Table of density, mean nearest-neighbour distance and density of states near the Fermi level for crystals of space group P4/mmm

Each row holds one of 11 crystals of space group P4/mmm. The columns give the density, mean nearest-neighbour distance and density of states near the Fermi level, calculated with PBEsol in GPAW.

```
crystal    density (g/cm³)  mean nearest-neighbour distance (Å)  DOS within 0.2 eV of the Fermi level (states/eV per atom)
SrCa6Cd              2.436                                3.575                                                        1.1
GaH2F                3.183                                1.792                                                        0.1
Sc6AlB2Sb            3.781                                2.476                                                        0.3
MgGaHC               4.174                                2.192                                                        0.1
Sr5AlAg4             5.187                                3.333                                                        0.8
Co2RuSi3             7.518                                2.424                                                        0.5
YPtSn2              10.230                                3.089                                                        0.5
Ni3PtGe4            10.290                                2.564                                                        0.5
Fe4Co3Pt            10.564                                2.452                                                        0.7
MnZn2Au             11.242                                2.638                                                        0.4
NiPtMo6             11.821                                2.708                                                        0.8
```

Crystals with a higher density of states near the Fermi level mostly have a larger mean nearest-neighbour distance as well. This is a tendency, and exceptions occur. Against the trend, the mean nearest-neighbour distance of Fe4Co3Pt is smaller than that of MnZn2Au, at 2.452 Å against 2.638 Å. This holds although the density of states near the Fermi level of Fe4Co3Pt is higher, at 0.7 states/eV per atom against 0.4 states/eV per atom. Co2RuSi3 and Sc6AlB2Sb form one more exception. With 0.5 states/eV per atom, Co2RuSi3 has a higher density of states near the Fermi level than Sc6AlB2Sb with 0.3 states/eV per atom. Even so, Co2RuSi3 has a smaller mean nearest-neighbour distance, at 2.424 Å against 2.476 Å.